The maximum gap near the Fermi level, change in volume per atom and distance to the site's neighbours shown below were computed for 9 point defects in crystals that contain oxygen using PBEsol in the unnamed code.

```
crystal    crystal structure                      defect  max. gap near the Fermi level (eV)  change in volume (%)  mean distance to neighbours (Å)
CdSO4                 Pmn2_1   H-doped, cell of 24 atoms                                2.46                   2.9                           1.5636
GeO2                  P3_121  Te-doped, cell of 27 atoms                                2.96                   5.3                           1.9727
TaNbO5                  P2/m  Hf-doped, cell of 28 atoms                                2.11                   1.2                           2.0652
BaAl2O4               P6_322  Cd-doped, cell of 42 atoms                                3.40                   2.5                           2.0874
MgZn2O3                   Cm                      25% In                                0.68                   7.1                           2.1411
Bi2SiO5               Cmc2_1  Se-doped, cell of 32 atoms                                2.28                   6.1                           2.1967
ScGaIn2O6                 R3  Cd-doped, cell of 40 atoms                                1.98                   2.4                           2.2164
Al4Bi2O9                Pbam  Se-doped, cell of 30 atoms                                1.89                   5.3                           2.4806
Bi2SeO2               I4/mmm  Ge-doped, cell of 25 atoms                                0.31                   6.6                           2.7320
```

In terms of maximum gap near the Fermi level, the table spans from Ge-doped Bi2SeO2, at 0.31 eV, up to Cd-doped BaAl2O4, at 3.40 eV. Crystals with a larger maximum gap near the Fermi level tend to have a smaller distance to the site's neighbours. Not every pair follows this pattern. Although Cd-doped BaAl2O4 has a larger maximum gap near the Fermi level than H-doped CdSO4, 3.40 eV versus 2.46 eV, its distance to the site's neighbours of 2.0874 Å is larger than that of H-doped CdSO4, which is 1.5636 Å.